## Computed ionisation energy and electron affinity of films with (111) faces

Below are r2SCAN values of ionisation energy and electron affinity for 13 films with (111) faces, obtained with GPAW. Geometries come from an earlier relaxation with PBEsol.

```
crystal        crystal structure                               film  ionisation energy (eV)  electron affinity (eV)
Mg2Sn(111)          antifluorite                             15.6 Å                   3.405                    2.88
Li3As(111)            Cu3Au type                              6.8 Å                   3.833                    3.79
LaB6(111)                  Pm-3m                              4.8 Å                   4.130                    3.79
Li2O(111)           antifluorite                             15.9 Å                   4.139                    0.70
Li8Ag2O5(111)                  –            13 Å, Ag at the surface                   4.598                    4.33
Ge(111)                  diamond                    9.8 Å, H-capped                   4.648                    3.88
Si4H(111)                      –   13 Å, H-capped, H at the surface                   4.907                    3.73
Si(111)                  diamond                   12.6 Å, H-capped                   4.912                    3.73
Si4Br(111)                     –  13 Å, H-capped, Br at the surface                   5.534                    4.52
Si4Cl(111)                     –  13 Å, H-capped, Cl at the surface                   5.885                    4.83
Si4F(111)                      –   13 Å, H-capped, F at the surface                   6.741                    5.72
PbF2(111)               fluorite                             10.2 Å                   6.782                    2.15
Cs2HfCl6(111)              Fm-3m                             11.9 Å                   7.182                    2.43
```

The electron affinity ranges from 0.70 eV for Li2O(111) to 5.72 eV for Si4F(111). No clear trend links the ionisation energy to the electron affinity for these crystals.

LaB6(111) and Li2O(111) match closely in ionisation energy, at 4.130 eV and 4.139 eV, yet their electron affinities are 3.79 eV and 0.70 eV. Averaged over the 5 crystals that contain silicon, the electron affinity is 4.51 eV. The remaining crystals average 2.99 eV.